**Bulk modulus, Poisson's ratio, elastic constant C13 and transverse speed of sound of crystals of space group R-3m**

Below are the bulk modulus, Poisson's ratio, elastic constant C13 and transverse speed of sound for 8 crystals of space group R-3m. All values were calculated with PBEsol using the unnamed plane-wave code.

\begin{tabular}{lrrrr}
\hline
crystal & bulk modulus (GPa) & Poisson's ratio & C13 (GPa) & transverse speed of sound (km/s) \\
\hline
Cs4ZrHfI12 & 11.00 & 0.269 & 5.8 & 1.092 \\
LiAlO2 & 147.50 & 0.207 & 30.1 & 5.623 \\
GaInSb2 & 59.98 & 0.378 & 56.6 & 1.503 \\
Zr5Al2C3 & 143.47 & 0.204 & 72.9 & 4.328 \\
Ta2Al3Co & 184.32 & 0.235 & 113.5 & 3.510 \\
MgSn2Sb2 & 46.84 & 0.279 & 33.7 & 2.001 \\
Sc2GaIn2N5 & 200.29 & 0.286 & 101.9 & 3.859 \\
Nb2Co3Mo & 251.75 & 0.307 & 176.4 & 3.423 \\
\hline
\end{tabular}

A higher bulk modulus mostly goes with a higher elastic constant C13 in this table. Compare LiAlO2 with GaInSb2. The bulk modulus of LiAlO2 is higher (147.50 GPa against 59.98 GPa), while its elastic constant C13 is lower (30.1 GPa against 56.6 GPa). Looking at the bulk modulus column, the highest value belongs to Nb2Co3Mo (251.75 GPa) and the lowest to Cs4ZrHfI12 (11.00 GPa).